### Calculated minimum optical phonon frequency, density, maximum zone-centre phonon frequency without LO shift and mean nearest-neighbour distance for crystals that contain bismuth

The table below lists minimum optical phonon frequency, density, maximum zone-centre phonon frequency without LO shift and mean nearest-neighbour distance for 10 crystals that contain bismuth. These are calculated values, obtained with PET-OMat-S using UPET.

```
crystal        structure  min. optical phonon at Γ (cm⁻¹)  density (g/cm³)  max. phonon at Γ, no LO shift (cm⁻¹)  mean nearest-neighbour distance (Å)
Li2VBiS6             R-3                           -145.2            3.843                                 345.1                                2.389
NaBiSe2           P4/mmm                           -141.8            6.126                                 202.3                                2.903
GeBi2Te3Se          Imm2                            -67.5            6.395                                 221.7                                2.826
LaHf3Bi5           P-62m                             12.2            7.769                                 151.0                                2.892
BiO2                C2/c                             50.5            8.954                                 623.8                                2.150
Ba3Mg2Hf3Bi10       Amm2                            -36.1            9.204                                 197.4                                3.105
InCu4Bi            P-6m2                            -51.6            9.357                                 168.1                                2.597
TaNb3Bi2As2         Pmm2                             47.1           10.331                                 241.8                                2.723
Co3Cu3Bi2           Amm2                             52.6           10.429                                 220.9                                2.546
Zn3Pt3Bi2           Pmm2                             11.4           13.075                                 177.4                                2.672
```

At the top end of the minimum optical phonon frequency column sits Co3Cu3Bi2 with 52.6 cm⁻¹. At the bottom end sits Li2VBiS6 with -145.2 cm⁻¹. The minimum optical phonon frequency and the density broadly move together here. A higher minimum optical phonon frequency usually means a higher density, though not in every case. LaHf3Bi5 goes against this. Its minimum optical phonon frequency is higher than that of InCu4Bi (12.2 cm⁻¹ against -51.6 cm⁻¹), yet its density is lower (7.769 g/cm³ against 9.357 g/cm³). If you see a negative number among the phonon frequencies, read it as an imaginary frequency. That tells you the structure is not stable as it stands.